## Computed values of mean nearest-neighbour distance, band gap and formation energy: crystals of space group P-1

Listed below are 8 crystals of space group P-1 with their mean nearest-neighbour distance, band gap and formation energy, as obtained from PBE calculations in VASP.

```
crystal     mean nearest-neighbour distance (Å)  band gap (eV)  formation energy (eV/atom)
V4HCl                                     2.155          0.000                       0.067
TaNbMo2As4                                2.555          0.000                      -0.383
NiPd2PtSi4                                2.392          0.000                      -0.551
Te3SeO12                                  1.898          0.859                      -0.615
Na4SeO5                                   1.998          1.219                      -1.318
AlInAg2O4                                 2.025          0.802                      -1.478
Li8WSnO8                                  1.898          2.299                      -1.921
LaLuTa2O8                                 1.978          4.069                      -3.260
```

The table shows a tendency for the mean nearest-neighbour distance to be smaller in crystals whose band gap is larger. An exception is LaLuTa2O8: its band gap is larger than that of Te3SeO12 (4.069 eV against 0.859 eV), but its mean nearest-neighbour distance is larger (1.978 Å against 1.898 Å).